Maximum atomic spin moment, outward shift of the neighbours and maximum shift of a host atom across a set of point defects in crystals that contain oxygen

The table below lists the maximum atomic spin moment, outward shift of the neighbours and maximum shift of a host atom of 7 point defects in crystals that contain oxygen. All values were calculated with PBEsol in VASP 6.6.1.

```json
[
  {"crystal": "NbV2WO8", "crystal structure": "Cmm2", "defect": "W-on-V antisite (site 1 of 2), cell of 24 atoms", "max. spin moment of an atom (μB)": 1.50, "mean outward shift of neighbours (Å)": 0.0, "max. shift of a host atom (Å)": 0.1},
  {"crystal": "CsAlMo2O8", "crystal structure": "P-3m1", "defect": "Mo vacancy, cell of 35 atoms", "max. spin moment of an atom (μB)": 1.45, "mean outward shift of neighbours (Å)": -0.5, "max. shift of a host atom (Å)": 0.8},
  {"crystal": "Li2HfMoO6", "crystal structure": "R3", "defect": "Li-on-Hf antisite, cell of 40 atoms", "max. spin moment of an atom (μB)": 0.55, "mean outward shift of neighbours (Å)": 0.1, "max. shift of a host atom (Å)": 0.3},
  {"crystal": "ZrO2", "crystal structure": "P4_2/nmc", "defect": "Zr vacancy, −1.2% biaxial strain in the (001) plane, cell of 23 atoms", "max. spin moment of an atom (μB)": 0.55, "mean outward shift of neighbours (Å)": 0.0, "max. shift of a host atom (Å)": 0.3},
  {"crystal": "HfTi3O8", "crystal structure": "P2/m", "defect": "O vacancy (site 3 of 4), cell of 23 atoms", "max. spin moment of an atom (μB)": 0.44, "mean outward shift of neighbours (Å)": 0.2, "max. shift of a host atom (Å)": 0.2},
  {"crystal": "MgAlGaO4", "crystal structure": "Imma", "defect": "Mg vacancy, cell of 27 atoms", "max. spin moment of an atom (μB)": 0.40, "mean outward shift of neighbours (Å)": 0.1, "max. shift of a host atom (Å)": 0.1},
  {"crystal": "La2ZnNiO6", "crystal structure": "R-3", "defect": "La-on-Ni antisite, cell of 40 atoms", "max. spin moment of an atom (μB)": 0.07, "mean outward shift of neighbours (Å)": 0.3, "max. shift of a host atom (Å)": 0.5}
]
```

The crystal with the largest outward shift of the neighbours is the La-on-Ni antisite in La2ZnNiO6 (0.3 Å), and the one with the smallest outward shift of the neighbours is the Mo vacancy in CsAlMo2O8 (-0.5 Å). There is a tendency in the table: where the outward shift of the neighbours is larger, the maximum atomic spin moment is usually smaller. It is a tendency, not a strict law, so some crystals may not follow it. One exception is given by the W-on-V antisite in NbV2WO8 and the Mo vacancy in CsAlMo2O8, with values of outward shift of the neighbours of 0.0 Å and -0.5 Å and values of maximum atomic spin moment of 1.50 μB and 1.45 μB. Here the crystal with the larger outward shift of the neighbours, the W-on-V antisite in NbV2WO8, has the larger maximum atomic spin moment.